For 8 crystals that contain bromine, the table reports the band gap and effective electron mass as calculated with r2SCAN in GPAW. The geometries rest on a prior relaxation with PBE+D3(BJ), a different method from the one used for the values.

| crystal | structure | band gap (eV) | electron mass (mₑ) |
|---|---|---|---|
| Al2Se2BrCl | Pmm2 | 1.6 | 0.99 |
| LiGaBr4 | Cmmm | 1.5 | 0.31 |
| CdHgBr4 | P-4m2 | 2.2 | 0.32 |
| VBr2 | CdI2 type | 2.1 | 1.17 |
| BiBrO | P4/nmm | 2.5 | 0.38 |
| LiInBr4 | Cmmm | 2.0 | 0.33 |
| LiAlBr4 | Cmmm | 3.0 | 0.36 |
| Mg2IBr3 | P3m1 | 3.8 | 0.30 |

Knowing the band gap of a crystal here says little about its effective electron mass. Of all entries, VBr2 has the largest effective electron mass (1.17 mₑ) and Mg2IBr3 the smallest effective electron mass (0.30 mₑ).